Below are 18 crystals that contain platinum with their elastic constant C44, elastic constant C33, elastic constant C11 and mean nearest-neighbour distance, all computed at the EAM level using LAMMPS.

```
crystal	structure	C44 (GPa)	C33 (GPa)	C11 (GPa)	mean nearest-neighbour distance (Å)
Pd3Pt5	I4/mmm	84.1	335.70	375.95	2.75
PdPt	P4/mmm	84.7	323.37	366.33	2.74
Pd5Pt3	R-3m	55.0	358.66	361.41	2.74
FePt	P4/mmm	87.6	237.55	318.26	2.62
FeCoPt2	I-4m2	92.0	247.29	284.62	2.62
NiCu4Ag2Pt	P4/mmm	68.9	154.47	194.65	2.60
Co3PdPt3	R3	57.6	370.80	356.20	2.59
Ni3PdPt4	P4mm	90.2	246.24	290.98	2.58
Fe6CoPt5	P4/mmm	88.8	179.69	256.11	2.57
AlCu2Pt	R-3m	19.9	230.51	195.02	2.53
Fe3Ni3Pt2	P4mm	97.9	194.90	217.90	2.53
Co6NiPt	P4/mmm	96.0	217.10	221.66	2.51
Fe2Ni5Pt	P4/mmm	107.7	203.02	218.53	2.50
CoNi9Pt2	P4/mmm	109.2	248.09	255.97	2.50
CoNiPt	I4mm	92.6	197.92	291.03	2.50
Fe3Ni4Pt	P4/mmm	104.8	206.82	294.90	2.48
Fe5Co4Ni3Pt2	P4mm	120.5	225.01	221.62	2.44
Fe3Co4Pt	P4/mmm	133.9	255.46	261.32	2.43
```

Of all entries, Fe3Co4Pt has the highest elastic constant C44, at 133.9 GPa, and AlCu2Pt the lowest, at 19.9 GPa. On the whole, entries whose elastic constant C44 is higher show a smaller mean nearest-neighbour distance.

FePt runs against this trend: its elastic constant C44 is higher than that of AlCu2Pt (87.6 GPa against 19.9 GPa), yet its mean nearest-neighbour distance, at 2.62 Å, is larger than the 2.53 Å of AlCu2Pt. Taken as a group, the 8 crystals that contain iron have a mean elastic constant C44 of 104.2 GPa, while the others have one of 75.8 GPa.